**Calculated density of states near the Fermi level and Fermi velocity of crystals of the NiAs type**

In FLEUR MaX-R8.1, with WC, the density of states near the Fermi level and Fermi velocity were calculated for 15 crystals of the NiAs type, and the table reports the results. Before these calculations, all structures were relaxed with r2SCAN. Mean atomic masses in the table follow directly from the formulas and are not results of the calculations.

```
crystal	DOS within 0.2 eV of the Fermi level (states/eV per atom)	mean Fermi velocity (×10⁵ m/s)	mean atomic mass (u)
CoSn	0.98	3.19	89
MoP	0.43	5.91	63
ZnSe	0.17	3.47	72
CoNi	1.03	3.23	59
CoCu	0.95	3.32	61
FeTe	1.13	2.74	92
TiSn	0.64	2.90	83
NiTe	0.62	4.84	93
TcN	0.64	5.48	56
TaC	0.40	4.75	96
TaN	0.26	4.79	97
NiSe	0.65	4.08	69
CoAs	0.64	4.79	67
SiGe	0.34	11.68	50
NiS	0.67	3.31	45
```

Taken over the whole table, a lower density of states near the Fermi level is mostly found together with a higher Fermi velocity. With a Fermi velocity of 5.48 ×10⁵ m/s, TcN exceeds ZnSe (3.47 ×10⁵ m/s) in this respect, yet the density of states near the Fermi level of TcN, 0.64 states/eV per atom, is higher than that of ZnSe, 0.17 states/eV per atom.